Point defects in crystals that contain nickel, maximum shift of a host atom and maximum atomic spin moment

Below are maximum shift of a host atom and maximum atomic spin moment of 17 point defects in crystals that contain nickel, calculated with r2SCAN using VASP.

| crystal | crystal structure | defect | max. shift of a host atom (Å) | max. spin moment of an atom (μB) |
|---|---|---|---|---|
| FeNiPt2 | P4/mmm | Ni vacancy, cell of 31 atoms | 0.04 | 3.5 |
| FeNi2Pd | P4/mmm | Ni-on-Fe antisite, cell of 32 atoms | 0.01 | 3.3 |
| Fe3Ni | Cu3Au type | Fe-on-Ni antisite, cell of 32 atoms | 0.02 | 2.9 |
| Cr2NiO4 | spinel | O interstitial, cell of 29 atoms | 1.14 | 2.8 |
| CoNi3 | Cmmm | Ni-on-Co antisite, cell of 32 atoms | 0.01 | 1.9 |
| NiP2O6 | C2/c | Ni vacancy (site 2 of 2), cell of 35 atoms | 0.56 | 1.9 |
| KNiF3 | cubic perovskite | Ni vacancy, cell of 39 atoms | 0.19 | 1.7 |
| MgNiO2 | R-3m | O vacancy, cell of 27 atoms | 0.13 | 1.6 |
| Rb2ZnNiCl6 | P-3m1 | Cl vacancy, cell of 29 atoms | 0.28 | 1.5 |
| Ni7Ag | Fm-3m | Ni vacancy (next to 2 Ag and 10 Ni), cell of 31 atoms | 0.16 | 0.8 |
| YNiSb | half-Heusler | Ni-on-Sb antisite, cell of 24 atoms | 0.06 | 0.8 |
| Ni | fcc | Ni interstitial, cell of 28 atoms | 0.33 | 0.7 |
| Zn2Ni3O8 | P6_3mc | Zn vacancy (4-fold site), cell of 25 atoms | 0.03 | 0.4 |
| NiCu | R-3m | H interstitial, cell of 33 atoms | 0.05 | 0.3 |
| AlNi3 | Cu3Au type | C interstitial, cell of 33 atoms | 0.07 | 0.2 |
| KNiPS4 | P4_2/mnm | K vacancy, cell of 27 atoms | 0.03 | 0.2 |
| Ni20Sn3B6 | Fm-3m | Ni vacancy (3-fold site), cell of 28 atoms | 0.39 | 0.0 |

The 4 crystals that contain oxygen have a mean maximum shift of a host atom of 0.46 Å, the others 0.13 Å. Here the maximum shift of a host atom and the maximum atomic spin moment look unrelated.